Below are 8 sheets that contain cobalt. The columns give their energy above the bulk and density of states near the Fermi level. These values come from rev-vdW-DF2 calculations in Quantum ESPRESSO.

| crystal | form | energy above the bulk (J/m²) | DOS within 0.2 eV of the Fermi level (states/eV per atom) |
|---|---|---|---|
| FeCoTeSe | single layer | 0.425 | 0.533 |
| FeCoPBr | 3 layers | 0.518 | 0.686 |
| CoTe2 | 4 layers | 0.663 | 0.578 |
| FeCoPI | 3 layers | 0.619 | 0.604 |
| CoSBr | 2 layers | 0.283 | 0.334 |
| CoPS3 | single layer | 0.334 | 0.339 |
| CoMoSe2S2 | 2 layers | 0.455 | 0.754 |
| CoSO | 2 layers | 0.661 | 1.160 |

The density of states near the Fermi level ranges from 0.334 states/eV per atom to 1.160 states/eV per atom. The low end is CoSBr. The high end is CoSO. Crystals with a higher energy above the bulk mostly have a higher density of states near the Fermi level as well. This is a tendency, not a strict rule. Compare CoTe2 with CoMoSe2S2. The energy above the bulk is higher for CoTe2, at 0.663 J/m² against 0.455 J/m². The density of states near the Fermi level of CoTe2, 0.578 states/eV per atom, is nevertheless lower than that of CoMoSe2S2, 0.754 states/eV per atom. CoTe2 has an energy above the bulk of 0.663 J/m², and CoSO one of 0.661 J/m². These are nearly equal. The density of states near the Fermi level is 0.578 states/eV per atom for CoTe2 but 1.160 states/eV per atom for CoSO.